### Computed mean nearest-neighbour distance and density for a set of crystals of space group P-3m1

Listed in the table are the mean nearest-neighbour distance and density of 12 crystals of space group P-3m1, computed with EAM using the LAMMPS 22 Jul 2025 code. The mean atomic mass, by contrast, is not a result of the calculations. It can be found from the formula.

```json
[
  {"crystal": "AgPt", "mean nearest-neighbour distance (Å)": 2.7512, "mean atomic mass (u)": 151.48, "density (g/cm³)": 15.92},
  {"crystal": "Ti4W5", "mean nearest-neighbour distance (Å)": 2.7539, "mean atomic mass (u)": 123.41, "density (g/cm³)": 12.36},
  {"crystal": "Fe3Co2Pt", "mean nearest-neighbour distance (Å)": 2.4397, "mean atomic mass (u)": 80.08, "density (g/cm³)": 11.59},
  {"crystal": "TiAu", "mean nearest-neighbour distance (Å)": 2.9046, "mean atomic mass (u)": 122.42, "density (g/cm³)": 11.57},
  {"crystal": "Fe2Ni9Pt", "mean nearest-neighbour distance (Å)": 2.4741, "mean atomic mass (u)": 69.58, "density (g/cm³)": 10.44},
  {"crystal": "CoNiPd", "mean nearest-neighbour distance (Å)": 2.5541, "mean atomic mass (u)": 74.68, "density (g/cm³)": 9.89},
  {"crystal": "Al3Pt2", "mean nearest-neighbour distance (Å)": 2.5672, "mean atomic mass (u)": 94.22, "density (g/cm³)": 9.54},
  {"crystal": "Fe3Co2Pd", "mean nearest-neighbour distance (Å)": 2.4664, "mean atomic mass (u)": 65.30, "density (g/cm³)": 9.08},
  {"crystal": "FeNi5", "mean nearest-neighbour distance (Å)": 2.4920, "mean atomic mass (u)": 58.22, "density (g/cm³)": 8.79},
  {"crystal": "Fe3Co2Ni", "mean nearest-neighbour distance (Å)": 2.4544, "mean atomic mass (u)": 57.35, "density (g/cm³)": 8.34},
  {"crystal": "Al2CuPt", "mean nearest-neighbour distance (Å)": 2.5502, "mean atomic mass (u)": 78.15, "density (g/cm³)": 7.77},
  {"crystal": "Al3CoNi2", "mean nearest-neighbour distance (Å)": 2.4414, "mean atomic mass (u)": 42.88, "density (g/cm³)": 6.22}
]
```

- If you sort the table by mean nearest-neighbour distance, you will find that a larger mean nearest-neighbour distance generally means a higher mean atomic mass.
- One exception is worth pointing out: FeNi5 has a larger mean nearest-neighbour distance than Fe3Co2Pt (2.4920 Å against 2.4397 Å), but its mean atomic mass is lower, 58.22 u compared with 80.08 u.
- The mean nearest-neighbour distance is largest for TiAu (2.9046 Å) and smallest for Fe3Co2Pt (2.4397 Å).